# Calculated effective hole mass and band gap of crystals that contain hydrogen

Here we summarize LDA calculations in Quantum ESPRESSO of the effective hole mass and band gap for 6 crystals that contain hydrogen. The crystal structures were relaxed beforehand with r2SCAN. Only the mean atomic mass is not a calculated result. It is obtained from the chemical formula.

```json
[
  {"crystal": "Ca2H3NO6", "structure": "P-62m", "hole mass (mₑ)": 3.2, "band gap (eV)": 2.781, "mean atomic mass (u)": 16.10},
  {"crystal": "ZnH2SO5", "structure": "P-1", "hole mass (mₑ)": 1.8, "band gap (eV)": 4.414, "mean atomic mass (u)": 19.94},
  {"crystal": "Ba2H3NO6", "structure": "P-62m", "hole mass (mₑ)": 1.4, "band gap (eV)": 2.691, "mean atomic mass (u)": 32.31},
  {"crystal": "La2HSeSF", "structure": "P3m1", "hole mass (mₑ)": 1.2, "band gap (eV)": 1.734, "mean atomic mass (u)": 68.14},
  {"crystal": "La2HSe2F", "structure": "P-6m2", "hole mass (mₑ)": 0.9, "band gap (eV)": 1.661, "mean atomic mass (u)": 75.96},
  {"crystal": "Y2H2C", "structure": "I-4m2", "hole mass (mₑ)": 0.5, "band gap (eV)": 0.404, "mean atomic mass (u)": 38.37}
]
```

There is a tendency for the band gap and the effective hole mass to rise together, so a larger band gap usually comes with a larger effective hole mass. The trend does not hold for ZnH2SO5 and Ca2H3NO6. With 4.414 eV against 2.781 eV, ZnH2SO5 has the larger band gap, and still its effective hole mass, at 1.8 mₑ, is smaller than that of Ca2H3NO6, at 3.2 mₑ. Band gaps from LDA are usually on the small side compared with measured values. These calculations do not settle whether each crystal can be made. A few of them have so far been described only on paper.